**Computed minimum direct gaps of crystals of two elements**

The table holds calculated minimum direct gaps. It covers 6 crystals of two elements. The method is PBE0, and the program is Quantum ESPRESSO 7.5. The crystal structures were relaxed with r2SCAN+D3(BJ) before these calculations. Mean atomic masses were not calculated by the method. They are taken from the formula.

| crystal | structure | mean atomic mass (u) | minimum direct gap (eV) |
|---|---|---|---|
| PBr2 | P-1 | 63.59 | 3.72 |
| LiCl | zinc blende | 21.20 | 8.20 |
| PCl2 | P-1 | 33.96 | 4.29 |
| LiCl | rock salt | 21.20 | 8.74 |
| LiCl | CsCl type | 21.20 | 7.17 |
| LiCl | I4/mmm | 21.20 | 8.08 |

Where the mean atomic mass is higher, the minimum direct gap is usually smaller.